Listed below are the Fermi velocity and density of states near the Fermi level of 11 crystals of three elements, as calculated using PBE+SOC and the Elk 10.4.9 code. The crystal structures had previously been relaxed with PBE.

```
crystal     structure  mean Fermi velocity (×10⁵ m/s)  DOS within 0.2 eV of the Fermi level (states/eV per atom)
LiZn2Ir       Heusler                            7.75                                                        0.3
Li2MgIn       Heusler                            9.77                                                        0.3
Li2MgHg       Heusler                            9.54                                                        0.3
LiAl2Ir       Heusler                            7.26                                                        0.4
WMoN2           P-3m1                            7.09                                                        0.5
TaCdSe2         P-6m2                            4.07                                                        0.6
LiRu2W        Heusler                            3.80                                                        0.7
ZrCu2Ag       Heusler                            3.97                                                        0.8
LiCrRu2       Heusler                            3.37                                                        0.8
VNiSi    half-Heusler                            1.33                                                        1.3
VRuSi    half-Heusler                            2.21                                                        1.5
```

The mean density of states near the Fermi level is 0.5 states/eV per atom for the 6 crystals that contain lithium and 0.9 states/eV per atom for the rest of the set. Crystals with a higher density of states near the Fermi level tend to have a lower Fermi velocity. An exception is ZrCu2Ag: its density of states near the Fermi level (0.8 states/eV per atom) is higher than that of LiRu2W (0.7 states/eV per atom), yet its Fermi velocity (3.97 ×10⁵ m/s) is higher than that of LiRu2W (3.80 ×10⁵ m/s).